**Computed formation energy, density and mean nearest-neighbour distance for crystals that contain cadmium**

In the following table, 15 crystals that contain cadmium are compared by their formation energy, density and mean nearest-neighbour distance, as calculated with PET-MAD-S 1.6 in UPET. The chemical formula fixes the mean atomic mass, so this quantity requires no calculation.

| crystal | formation energy (eV/atom) | density (g/cm³) | mean nearest-neighbour distance (Å) | mean atomic mass (u) |
|---|---|---|---|---|
| MgCd4S5 (I-4) | -0.9989 | 4.25 | 2.4958 | 63 |
| MgCdS2 (R-3m) | -1.2177 | 4.40 | 2.6448 | 50 |
| CaY4CdSe8 (F-43m) | -1.9849 | 4.53 | 2.7723 | 81 |
| RbKCd2F6 (Fm-3m) | -2.7209 | 4.54 | 2.3780 | 46 |
| MgZn3CdSe5 (R3m) | -0.9480 | 4.91 | 2.4846 | 73 |
| MgGaCd (I-4m2) | 0.1473 | 4.92 | 2.8447 | 69 |
| Al2CdSe4 (spinel) | -0.9267 | 5.01 | 2.5806 | 69 |
| Cd4Se3S (Cm) | -0.7770 | 5.34 | 2.6033 | 90 |
| Cd7Te5SeS (Cm) | -0.6258 | 5.57 | 2.7209 | 110 |
| CdPbSe2 (P-4m2) | -0.5603 | 5.82 | 2.7479 | 119 |
| Cd2HgTe2S (P3m1) | -0.4742 | 6.18 | 2.6997 | 119 |
| MgCdHg2Se4 (Pmm2) | -0.6792 | 6.19 | 2.6239 | 107 |
| Cd2Hg2TeSeS2 (Pm) | -0.4711 | 6.44 | 2.6144 | 112 |
| LaY2Cd3 (P-3m1) | -0.3907 | 6.61 | 3.2304 | 109 |
| CdAu3 (Cu3Au type) | -0.1437 | 16.05 | 2.9520 | 176 |

Crystals with a larger mean nearest-neighbour distance generally have a higher formation energy as well. Compared with Cd2Hg2TeSeS2, CaY4CdSe8 has a larger mean nearest-neighbour distance (2.7723 Å versus 2.6144 Å) but a lower formation energy (-1.9849 eV/atom versus -0.4711 eV/atom), contrary to the general pattern. It remains open, from calculations like these, whether each crystal can be made. Some of them exist only on paper.